The table lists the volume per atom and band gap of 15 crystals that contain sodium, calculated with optB88-vdW in CP2K 2026.2.

| crystal | structure | volume per atom (Å³) | band gap (eV) |
|---|---|---|---|
| CsKNaYCl6 | F-43m | 30.085 | 5.0 |
| NaScI2N2 | P4/mbm | 29.495 | 0.0 |
| NaBr | rock salt | 26.595 | 4.1 |
| NaS | P6_3/mmc | 22.311 | 1.1 |
| NaCl | rock salt | 22.235 | 5.1 |
| NaInS2 | R-3m | 21.566 | 1.7 |
| Na4Cl3F | Pm-3m | 20.383 | 5.1 |
| NaPdSi2 | Cmcm | 18.648 | 0.0 |
| K3NaTe2O8 | P-3m1 | 17.660 | 2.3 |
| Na4ClF3 | Pm-3m | 15.676 | 5.6 |
| Na2O | antifluorite | 14.030 | 2.0 |
| NaH | rock salt | 13.808 | 4.0 |
| NaInO2 | R-3m | 12.921 | 1.9 |
| NaF | rock salt | 12.461 | 6.4 |
| NaCuF2 | P4/mmm | 12.301 | 0.0 |

We find no clear pattern between the band gap and the volume per atom in these crystals. In the series NaF 6.4 eV, NaCl 5.1 eV, NaBr 4.1 eV, only one element changes, moving down its group, and the band gap decreases at every step. On average, the band gap is 5.2 eV for the 4 crystals that contain chlorine and 2.1 eV for the rest. With 5.0 eV and 5.1 eV, CsKNaYCl6 and Na4Cl3F almost match in band gap, yet they reach a volume per atom of 30.085 Å³ and 20.383 Å³.